The following entries cover 13 crystals that contain thallium. Their mean nearest-neighbour distance and formation energy are calculated values, obtained with SevenNet-l3i5 in SevenNet 0.13.0. Unlike the other columns, the mean atomic mass comes from the formula rather than from the calculations.

```
crystal,mean nearest-neighbour distance (Å),mean atomic mass (u),formation energy (eV/atom)
Tl2CO (P3m1),2.26,109,0.5432
TlNiSb2 (P-4m2),2.60,127,0.1702
AlTlH4 (P4/mmm),1.91,39,0.1249
TlCdAg2 (Pmm2),3.00,133,0.0486
TlAgTe2 (I-4m2),3.01,142,-0.0470
Al2Tl2CoAu (R-3m),2.57,120,-0.0997
Nd3Tl (Cu3Au type),3.54,159,-0.2230
La3Tl (Cu3Au type),3.60,155,-0.2555
Tl3AsS3 (R3m),2.62,112,-0.3232
Tl3AsSe3 (R3m),2.76,132,-0.3271
InTlTeSe (Ima2),2.94,131,-0.4600
TlAg2AsO4 (I-42m),2.05,70,-0.7702
Ti3TlN (Pm-3m),2.28,72,-0.8062
```

In this table the largest mean nearest-neighbour distance belongs to La3Tl (3.60 Å) and the smallest to AlTlH4 (1.91 Å). There is a general tendency for the mean atomic mass to be higher in crystals with a larger mean nearest-neighbour distance. Compared with Nd3Tl, La3Tl has the larger mean nearest-neighbour distance (3.60 Å against 3.54 Å) and yet the lower mean atomic mass (155 u against 159 u).